This table covers 9 crystals with the half-Heusler structure. It shows volume per atom and density. These were computed with SevenNet-l3i5, using SevenNet 0.13.0. The mean atomic mass does not depend on the method. It follows from the formula.

```
crystal  volume per atom (Å³)  mean atomic mass (u)  density (g/cm³)
CaHF                   13.643                    20             2.44
YOF                    13.415                    41             5.11
MnCoS                  13.392                    49             6.03
MnCoSe                 14.857                    64             7.18
MnCoTe                 16.810                    80             7.95
YPdBi                  25.513                   135             8.77
HfAlPd                 19.538                   104             8.84
HfCoSb                 20.607                   120             9.65
LuPtBi                 24.778                   193            12.93
```

Mean atomic mass and volume per atom tend to go together. Where the mean atomic mass is higher, the volume per atom is usually larger too. The tendency does not hold for MnCoS and CaHF. The mean atomic mass is 49 u for MnCoS and 20 u for CaHF. The volume per atom is 13.392 Å³ for MnCoS and 13.643 Å³ for CaHF, so smaller for MnCoS. The largest volume per atom in the table belongs to YPdBi. The smallest belongs to MnCoS.